Table of net spin moments per atom for crystals that contain silver

We ran LDA calculations in Elk for 7 crystals that contain silver. The table shows the resulting net spin moments per atom. All calculations start from structures relaxed with PBEsol. The mean atomic mass follows directly from each formula.

| crystal | mean atomic mass (u) | net moment per atom (μB) |
|---|---|---|
| LiGdAg2 (P4/mmm) | 95 | 1.81 |
| CoCuAgSn (F-43m) | 87 | 0.00 |
| AgRu (P4/mmm) | 104 | 0.00 |
| EuAgBi (P6_3/mmc) | 156 | 2.32 |
| CoAg (WC type) | 83 | 0.00 |
| AgPd2Ru (Heusler) | 105 | 0.54 |
| CeAgSb2 (P4/nmm) | 123 | 0.13 |

Where the mean atomic mass is higher, the net spin moment per atom is usually larger too. CeAgSb2 breaks the pattern when set beside LiGdAg2. Its mean atomic mass is higher (123 u against 95 u). Its net spin moment per atom, however, is smaller (0.13 μB against 1.81 μB).